## Crystals that contain cadmium: effective hole mass, density and minimum direct gap

Below are 10 crystals that contain cadmium. Their effective hole mass, density and minimum direct gap come from calculations with r2SCAN in VASP.

```
crystal      structure  hole mass (mₑ)  density (g/cm³)  minimum direct gap (eV)
ZnCd2Hg2Te5        R3m            0.09              6.5                      0.4
Cd4Te3Se         I-42m            0.21              5.6                      1.1
MgZn3CdSe5        Imm2            0.36              4.9                      1.8
BeCd2SeS2         P3m1            0.39              4.6                      1.4
Mg3Cd3Te4S2         Pm            0.40              4.4                      1.3
CdP2            I4_122            0.54              4.3                      1.8
ScCdS2Cl          P2/m            0.55              3.7                      1.6
Zn4CdS5           P3m1            0.68              4.3                      1.9
Li2CdSnS4       Pmn2_1            0.71              3.4                      2.5
Cd3PbSe4           R3m            0.79              5.7                      1.5
```

In most cases, a larger minimum direct gap goes with a larger effective hole mass. There may be exceptions. An exception is MgZn3CdSe5. Its minimum direct gap is larger than that of Cd3PbSe4, at 1.8 eV against 1.5 eV. Its effective hole mass is smaller, though, at 0.36 mₑ against 0.79 mₑ. 3 crystals in the table contain tellurium. Their mean effective hole mass is 0.23 mₑ. The other crystals have a mean effective hole mass of 0.57 mₑ.